## Minimum optical phonon frequency and Poisson's ratio across crystals of space group Cmmm that contain nitrogen

Here are 6 crystals of space group Cmmm that contain nitrogen with their minimum optical phonon frequency and Poisson's ratio. These values come from PBE calculations run in VASP.

```json
[
  {"crystal": "Sc2AlInN4", "min. optical phonon at Γ (cm⁻¹)": 132.3, "Poisson's ratio": 0.2200},
  {"crystal": "Nb4CN3", "min. optical phonon at Γ (cm⁻¹)": 96.3, "Poisson's ratio": 0.2786},
  {"crystal": "V4CN3", "min. optical phonon at Γ (cm⁻¹)": 82.8, "Poisson's ratio": 0.2719},
  {"crystal": "YAl3N4", "min. optical phonon at Γ (cm⁻¹)": 129.9, "Poisson's ratio": 0.2315},
  {"crystal": "Sc5InN6", "min. optical phonon at Γ (cm⁻¹)": 145.3, "Poisson's ratio": 0.2113},
  {"crystal": "Hf4CN", "min. optical phonon at Γ (cm⁻¹)": 44.9, "Poisson's ratio": 0.2675}
]
```

There is a general tendency for the minimum optical phonon frequency to be lower when the Poisson's ratio is higher, but it is a tendency, not a strict rule. Nb4CN3 and Hf4CN go against the trend. The Poisson's ratio is higher for Nb4CN3 (0.2786 versus 0.2675), but the minimum optical phonon frequency of Nb4CN3 (96.3 cm⁻¹) is higher than that of Hf4CN (44.9 cm⁻¹). The highest Poisson's ratio in the table belongs to Nb4CN3 (0.2786). The lowest belongs to Sc5InN6 (0.2113). The mean Poisson's ratio is 0.2727 for the 3 crystals that contain carbon and 0.2209 for all the others.